**The minimum direct gap and elastic constant C33 of crystals of space group R-3m that contain fluorine**

The following data cover 8 crystals of space group R-3m that contain fluorine. Their minimum direct gap and elastic constant C33 were calculated with PBEsol, using GPAW.

| crystal | minimum direct gap (eV) | C33 (GPa) |
|---|---|---|
| BaCaF4 | 6.7 | 118.72 |
| LaAgF4 | 2.3 | 64.55 |
| BaGeF6 | 5.7 | 128.86 |
| BaSiF6 | 7.5 | 132.98 |
| SrPbF4 | 4.8 | 109.27 |
| BaCdF4 | 4.3 | 121.10 |
| BaTiF6 | 4.6 | 114.46 |
| NaAgF2 | 1.6 | 103.99 |

Of the crystals listed, BaSiF6 has the highest elastic constant C33 (132.98 GPa) and LaAgF4 the lowest elastic constant C33 (64.55 GPa). Crystals with a larger minimum direct gap tend to have a higher elastic constant C33 as well. SrPbF4 is an exception: its minimum direct gap is larger than that of BaCdF4 (4.8 eV against 4.3 eV), yet its elastic constant C33 is lower (109.27 GPa against 121.10 GPa). The mean elastic constant C33 is 123.22 GPa for the 5 crystals that contain barium and 92.60 GPa for the remainder.